### Computed band gap, minimum optical phonon frequency and mean nearest-neighbour distance of crystals of space group P3m1

We report the band gap, minimum optical phonon frequency and mean nearest-neighbour distance of 9 crystals of space group P3m1. Each value was calculated with r2SCAN+rVV10, as implemented in the unnamed code.

<table>
<tr><th>crystal</th><th>band gap (eV)</th><th>min. optical phonon at Γ (cm⁻¹)</th><th>mean nearest-neighbour distance (Å)</th></tr>
<tr><td>V2TeSe2S</td><td>0.00</td><td>16.26</td><td>2.4858</td></tr>
<tr><td>Hf2TeSe2S</td><td>0.00</td><td>20.67</td><td>2.6617</td></tr>
<tr><td>W2TeSe3</td><td>0.96</td><td>21.78</td><td>2.5662</td></tr>
<tr><td>PtSnSeS3</td><td>1.03</td><td>23.92</td><td>2.5038</td></tr>
<tr><td>Mo2Te3Se</td><td>0.67</td><td>24.00</td><td>2.6608</td></tr>
<tr><td>CdHgS2</td><td>0.56</td><td>27.34</td><td>2.5396</td></tr>
<tr><td>Pt2TeSe2S</td><td>0.00</td><td>31.98</td><td>2.5230</td></tr>
<tr><td>Sn3TeSeS</td><td>0.36</td><td>33.07</td><td>2.9193</td></tr>
<tr><td>GaInN2</td><td>0.66</td><td>108.08</td><td>1.9895</td></tr>
</table>

No systematic trend connects the band gap with the mean nearest-neighbour distance in the table. Crystals that contain sulfur, 6 in number, have a mean band gap of 0.33 eV, whereas the others have one of 0.76 eV.